# Computed defect formation energy and outward shift of the neighbours for a set of cadmium vacancies

This table gives defect formation energy and outward shift of the neighbours for 15 cadmium vacancies. The values are not measured. They were calculated with PET-OMat-S+D3(BJ), using UPET.

```
crystal      crystal structure                                                               defect  defect formation energy (eV)  mean outward shift of neighbours (Å)
Cd4TeSeS2                  R3m                  Cd vacancy (next to 1 S and 3 Se), cell of 31 atoms                          2.78                                  −0.3
Cd3HgTe2Se2               P3m1                           Cd vacancy (site 3 of 3), cell of 31 atoms                          2.27                                  −0.2
Cd6TeSe2S3                  Cm                           Cd vacancy (site 6 of 6), cell of 35 atoms                          3.05                                  −0.2
Cd6SeS5                     Cm                           Cd vacancy (site 4 of 6), cell of 23 atoms                          3.66                                  −0.2
Cd6Se5S                     Cm                           Cd vacancy (site 2 of 6), cell of 23 atoms                          3.48                                  −0.2
Zn4Cd2Te3S3                 Cm                  Cd vacancy (next to 2 S and 2 Te), cell of 35 atoms                          1.84                                  −0.4
CdGeAs2                  I-42d                                         Cd vacancy, cell of 31 atoms                          1.33                                  −0.4
MgZn4Cd3O8                P3m1                                         Cd vacancy, cell of 31 atoms                          4.78                                   0.0
ZnCdHgSe3                 Imm2                                         Cd vacancy, cell of 29 atoms                          2.74                                  −0.3
Zn2Cd2SeS3                P3m1                           Cd vacancy (site 2 of 2), cell of 31 atoms                          3.58                                  −0.1
CdPbI4                    R-3m                                         Cd vacancy, cell of 23 atoms                          3.21                                   0.0
Ga2CdSe4                   I-4  Cd vacancy, +3% biaxial strain in the (001) plane, cell of 34 atoms                          2.88                                  −0.3
ZnCd4TeSe4                 R3m                           Cd vacancy (site 1 of 4), cell of 29 atoms                          1.73                                  −0.4
MnCdS2                     R3m                                         Cd vacancy, cell of 27 atoms                          2.27                                  −0.2
CdBiBrO2                P2_1/m                                         Cd vacancy, cell of 29 atoms                          4.58                                   0.2
```

The defect formation energy is highest for the Cd vacancy in MgZn4Cd3O8, at 4.78 eV, and lowest for the Cd vacancy in CdGeAs2, at 1.33 eV. The table shows a tendency for the defect formation energy to increase with the outward shift of the neighbours. Some crystals do not fit this tendency.

The tendency does not hold for the Cd vacancy in Cd3HgTe2Se2 and the Cd vacancy in Ga2CdSe4. For the Cd vacancy in Cd3HgTe2Se2, the outward shift of the neighbours is −0.2 Å and the defect formation energy is 2.27 eV. For the Cd vacancy in Ga2CdSe4, they are −0.3 Å and 2.88 eV. So the Cd vacancy in Cd3HgTe2Se2 has the larger outward shift of the neighbours but the lower defect formation energy. Averaged over the 5 crystals that contain tellurium, the defect formation energy is 2.33 eV. Averaged over the rest, it is 3.25 eV.

The energies below describe neutral defects. Any atom added or removed is exchanged with the pure element.